Using VASP 6.6.1 and r2SCAN, we determined the defect formation energy, outward shift of the neighbours and maximum shift of a host atom of 10 point defects in crystals that contain germanium. The table summarizes these results.

\begin{tabular}{lrrrrr}
\hline
crystal & crystal structure & defect & defect formation energy (eV) & mean outward shift of neighbours (Å) & max. shift of a host atom (Å) \\
\hline
WMoSi2Ge2 & P4mm & Mo vacancy, cell of 23 atoms & 3.4 & -0.029 & 0.06 \\
ZnGeN2 & R-3m & N vacancy, cell of 27 atoms & 2.7 & -0.060 & 0.22 \\
Si2Ge3C & P3m1 & Si-on-C antisite, cell of 24 atoms & -2.4 & 0.261 & 0.28 \\
Si15Ge & Amm2 & Si vacancy (site 4 of 8), cell of 31 atoms & 3.8 & -0.057 & 0.12 \\
TiSi2GeO8 & Immm & Si vacancy, cell of 35 atoms & 14.6 & 0.165 & 0.38 \\
SiGe3C4 & Cm & Ge-on-C antisite (site 2 of 4), cell of 32 atoms & 4.2 & 0.212 & 0.30 \\
SiGe7Sn4 & P3m1 & Sn vacancy (site 3 of 4), cell of 35 atoms & 2.5 & -0.517 & 0.53 \\
Si3Ge3N8 & Pm & Ge vacancy (site 2 of 3), cell of 27 atoms & 9.0 & -0.016 & 0.36 \\
Si2GeSn & P3m1 & Sn-on-Si antisite (next to 3 Ge and 1 Si), cell of 32 atoms & 0.1 & 0.144 & 0.16 \\
SiGe & Imm2 & Si vacancy (site 5 of 5), cell of 31 atoms & 3.2 & -0.148 & 0.28 \\
\hline
\end{tabular}

The maximum shift of a host atom ranged from 0.06 Å for the Mo vacancy in WMoSi2Ge2 to 0.53 Å for the Sn vacancy in SiGe7Sn4. The defect formation energy and the maximum shift of a host atom did not follow each other in any evident way.

Only neutral defects were considered, with energies referenced to atoms exchanged with the pure elements.